**Crystals that contain aluminium: band gaps**

Collected here are 7 crystals that contain aluminium together with their band gaps, as calculated in Quantum ESPRESSO with LDA. The calculations use crystal structures that had already been relaxed with another method, PBE+D3(BJ). The mean atomic mass in the table is not a result of the calculations but follows directly from the formula.

| crystal | structure | band gap (eV) | mean atomic mass (u) |
|---|---|---|---|
| NbAlTe4 | P2/m | 0.0 | 105 |
| Al2AsP | P-6m2 | 0.0 | 40 |
| AlInO3 | R3m | 0.5 | 38 |
| Al2TeSe | P-6m2 | 0.7 | 65 |
| AlBN2 | P3m1 | 1.6 | 16 |
| AlB7N8 | Cm | 1.7 | 13 |
| AlB3N4 | Pmm2 | 2.2 | 14 |

The mean band gap is 1.8 eV for the 3 crystals that contain boron and 0.3 eV for those that do not. Crystals with a higher mean atomic mass tend to have a smaller band gap. One exception is Al2TeSe, which has a higher mean atomic mass than Al2AsP (65 u against 40 u) but a larger band gap (0.7 eV against 0.0 eV).